**Volume per atom and density for a set of crystals of two elements**

For 11 crystals of two elements, the table gives the volume per atom and density. These are calculated values, obtained with revPBE+D4 in VASP. Keep in mind that the mean atomic mass is simply worked out from the formula and is not an output of the calculations.

| crystal | structure | volume per atom (Å³) | mean atomic mass (u) | density (g/cm³) |
|---|---|---|---|---|
| BiTe | R-3m | 31.61 | 168.3 | 8.8 |
| MoTe2 | P6_3/mmc | 23.76 | 117.0 | 8.2 |
| TaSi2 | P6_422 | 14.22 | 79.0 | 9.2 |
| HfO2 | fluorite | 10.72 | 70.2 | 10.9 |
| Mg3Sb2 | P-3m1 | 25.45 | 63.3 | 4.1 |
| MoSi2 | P6_222 | 12.95 | 50.7 | 6.5 |
| SnO2 | Pa-3 | 11.27 | 50.2 | 7.4 |
| SnO2 | rutile | 12.31 | 50.2 | 6.8 |
| CdF2 | fluorite | 13.75 | 50.1 | 6.1 |
| TiSi2 | Fddd | 13.56 | 34.7 | 4.2 |
| MnO2 | P-3m1 | 10.43 | 29.0 | 4.6 |

Crystals with a higher mean atomic mass tend to have a higher density as well, though the trend has exceptions. There are exceptions, Mg3Sb2 among them. Its mean atomic mass (63.3 u) is higher than that of CdF2 (50.1 u), while its density (4.1 g/cm³) is lower than that of CdF2 (6.1 g/cm³).

Although the atoms of Mg3Sb2 are heavier than those of CdF2, each takes more room (25.45 Å³ against 13.75 Å³). As density is mean atomic mass divided by volume per atom, this makes Mg3Sb2 the less dense one. The highest density in the table belongs to HfO2, at 10.9 g/cm³. At the other end, Mg3Sb2 has the lowest density, at 4.1 g/cm³.